Density of states near the Fermi level and maximum atomic spin moment across a set of point defects in crystals that contain manganese

Using GPAW at the PBE level, we computed the density of states near the Fermi level and maximum atomic spin moment of 9 point defects in crystals that contain manganese. The table collects these results.

| crystal | crystal structure | defect | DOS within 0.4 eV of the Fermi level (states/eV per atom) | max. spin moment of an atom (μB) |
|---|---|---|---|---|
| MnAlFe2 | Heusler | Mn-on-Al antisite, cell of 32 atoms | 0.97 | 2.5 |
| LaMnSi | P4/nmm | La vacancy, cell of 23 atoms | 0.88 | 2.0 |
| VMnAlC | P-6m2 | 25% Sn | 0.77 | 1.4 |
| CaMnSi | P4/nmm | Si-on-Mn antisite, cell of 24 atoms | 0.68 | 2.1 |
| MnNi | CsCl type | Mn vacancy, cell of 31 atoms | 0.67 | 3.4 |
| Mn2ZnSe4 | spinel | Mn-on-Zn antisite, cell of 28 atoms | 0.48 | 4.0 |
| MnPtSb | half-Heusler | Pt vacancy, cell of 23 atoms | 0.35 | 3.8 |
| MnNiSb | half-Heusler | Au-doped, cell of 24 atoms | 0.29 | 3.7 |
| MnCrTl2Cl6 | P4/mmm | 16.7% O | 0.25 | 4.2 |

The maximum atomic spin moment ranges from 1.4 μB for VMnAlC with 25% Sn to 4.2 μB for MnCrTl2Cl6 with 16.7% O. In most cases, the crystal with the higher density of states near the Fermi level has the smaller maximum atomic spin moment. A counterexample is found in the Mn-on-Al antisite in MnAlFe2 and VMnAlC with 25% Sn: 0.97 states/eV per atom against 0.77 states/eV per atom in density of states near the Fermi level, so the Mn-on-Al antisite in MnAlFe2 has the higher density of states near the Fermi level, but 2.5 μB against 1.4 μB in maximum atomic spin moment, so its maximum atomic spin moment is larger. The Si-on-Mn antisite in CaMnSi (0.68 states/eV per atom) and the Mn vacancy in MnNi (0.67 states/eV per atom) are close in density of states near the Fermi level, yet they stand well apart in maximum atomic spin moment, at 2.1 μB and 3.4 μB.